Films with (001) faces and their calculated density of states near the Fermi level, surface energy and mean nearest-neighbour distance

The table below lists the density of states near the Fermi level, surface energy and mean nearest-neighbour distance of 8 films with (001) faces, all calculated with r2SCAN in VASP.

```
crystal	crystal structure	film	DOS within 0.2 eV of the Fermi level (states/eV per atom)	surface energy (J/m²)	mean nearest-neighbour distance (Å)
ThSb(001)	rock salt	12.6 Å	0.745	0.656	3.16
NbC(001)	rock salt	8.9 Å	0.357	1.522	2.14
Zr2N(001)	rutile	4.9 Å	0.913	2.296	2.13
ZrN(001)	rock salt	4.6 Å	0.485	1.586	2.23
RhTe2(001)	Pa-3	6.4 Å	0.888	0.520	2.63
YSe(001)	rock salt	5.7 Å	0.385	0.425	2.88
TiRuO4(001)	P2_1/c	9.7 Å	0.325	1.412	1.87
YS(001)	rock salt	21.8 Å	0.395	0.672	2.72
```

At one end of the range sits ThSb(001), whose mean nearest-neighbour distance is 3.16 Å, and at the other end sits TiRuO4(001), with 1.87 Å. There is a general tendency for the surface energy to be lower where the mean nearest-neighbour distance is larger. A counterexample is ZrN(001), whose mean nearest-neighbour distance (2.23 Å) is larger than that of TiRuO4(001) (1.87 Å) but whose surface energy (1.586 J/m²) is higher than the value for TiRuO4(001) (1.412 J/m²). NbC(001) and Zr2N(001) have nearly the same mean nearest-neighbour distance (2.14 Å and 2.13 Å), yet their surface energy differs clearly, 1.522 J/m² against 2.296 J/m².